Calculations with PBE+D3(BJ) in SIESTA give the minimum direct gap and ionisation energy for each of the 20 single layers in the table.

```
crystal    minimum direct gap (eV)  ionisation energy (eV)
ZnCd3Cl8                       4.2                     8.0
PbI2                           3.0                     6.3
GaSBr                          1.6                     6.2
ZnCdP2S6                       2.7                     6.1
BiSbI6                         2.4                     6.1
GaIn2Se3                       1.9                     5.9
BiSbSe2I2                      1.5                     5.9
ZnBi2Se4                       1.3                     5.6
GeAsSe                         2.0                     5.6
GeP                            1.9                     5.6
In2PBr                         0.9                     5.5
LiCuBr2                        2.9                     5.4
SnO                            2.8                     5.2
Bi4Sb2Te9                      1.1                     5.1
Hg6Si2O7                       2.2                     4.9
In2Te5                         1.4                     4.9
GaTe                           1.6                     4.9
Al2PBr                         1.6                     4.7
PbO                            2.9                     4.5
SrBi2O4                        3.1                     4.5
```

A mean ionisation energy of 6.6 eV is found for the 3 crystals that contain zinc, against 5.4 eV for the remaining ones. In this table, the minimum direct gap and the ionisation energy show no clear relation to each other.